Table of ionisation energy and minimum direct gap for films with (11-20) faces

This table gathers calculated ionisation energy and minimum direct gap for 14 films with (11-20) faces. The calculations were done in GPAW with LDA. Before these calculations, the structures were relaxed with a different method, r2SCAN.

```
crystal	crystal structure	film	ionisation energy (eV)	minimum direct gap (eV)
MgBe2As2(11-20)	P-3m1	3.8 Å	5.7	2.0
Cd2HgTe2Se(11-20)	P3m1	4.5 Å	5.5	1.7
AlGa4As5(11-20)	R3m	6.0 Å	5.2	0.5
SbAs(11-20)	R3m	6.1 Å	5.0	0.9
AlGa2Sb2As(11-20)	P3m1	6.4 Å	5.1	0.4
Al2GaSb3(11-20)	P3m1	8.7 Å	5.0	1.1
KClO3(11-20)	R3m	17.1 Å	6.5	5.2
AlGaSbAs(11-20)	R3m	4.2 Å	5.3	1.6
MgZnTe2(11-20)	R3m	4.4 Å	5.9	2.7
RbPb2AsBr2(11-20)	P-6m2	8.6 Å	4.4	0.8
GaInF6(11-20)	R-3	12.9 Å	10.0	3.1
CdSiTeC(11-20)	R3m	7.8 Å	5.3	0.7
AlBN2(11-20)	P3m1	10.0 Å	5.3	2.7
GaAlP2(11-20)	P3m1	9.6 Å	5.8	1.8
```

The ionisation energy spans from 4.4 eV for RbPb2AsBr2(11-20) to 10.0 eV for GaInF6(11-20). Crystals with a larger minimum direct gap mostly have a higher ionisation energy as well.

Al2GaSb3(11-20) and CdSiTeC(11-20) go against this. Although Al2GaSb3(11-20) has the larger minimum direct gap of the two, 1.1 eV against 0.7 eV, its ionisation energy is lower, 5.0 eV against 5.3 eV. RbPb2AsBr2(11-20) and AlGa2Sb2As(11-20) are another exception: RbPb2AsBr2(11-20) has the larger minimum direct gap (0.8 eV against 0.4 eV), yet its ionisation energy is lower, at 4.4 eV compared with 5.1 eV.